Using GPAW with LDA, I calculated the maximum atomic spin moment, density of states near the Fermi level and degree of spin polarisation near the Fermi level of 7 crystals of four elements, as listed below. The mean atomic mass was not a result of the calculations but followed from the formula.

| crystal | mean atomic mass (u) | max. spin moment of an atom (μB) | DOS within 0.2 eV of the Fermi level (states/eV per atom) | degree of spin polarisation (%) |
|---|---|---|---|---|
| FeCoRhSi (F-43m) | 61 | 2.61 | 1.40 | 66.6 |
| MnFeCoSi (F-43m) | 49 | 2.26 | 0.95 | 40.5 |
| VCu2BrN2 (P-6m2) | 48 | 0.22 | 0.83 | 2.7 |
| Mn2NiAuO4 (Pmmm) | 54 | 3.92 | 0.50 | 17.9 |
| Mn2CoAuO4 (Pmmm) | 54 | 3.89 | 0.41 | 28.5 |
| BaCaVO4 (I4mm) | 42 | 0.60 | 0.38 | 76.2 |
| La2ScFeO6 (P4/mmm) | 47 | 2.01 | 0.36 | 78.6 |

The smallest maximum atomic spin moment belonged to VCu2BrN2 (0.22 μB) and the largest maximum atomic spin moment to Mn2NiAuO4 (3.92 μB). Crystals with a larger maximum atomic spin moment mostly had a higher mean atomic mass as well. Mn2NiAuO4 and FeCoRhSi did not fit this. The maximum atomic spin moment of Mn2NiAuO4 was larger (3.92 μB against 2.61 μB), but its mean atomic mass was lower, 54 u against 61 u. Averaged over the 3 crystals that contain manganese, the maximum atomic spin moment was 3.36 μB. For the others the mean was 1.36 μB.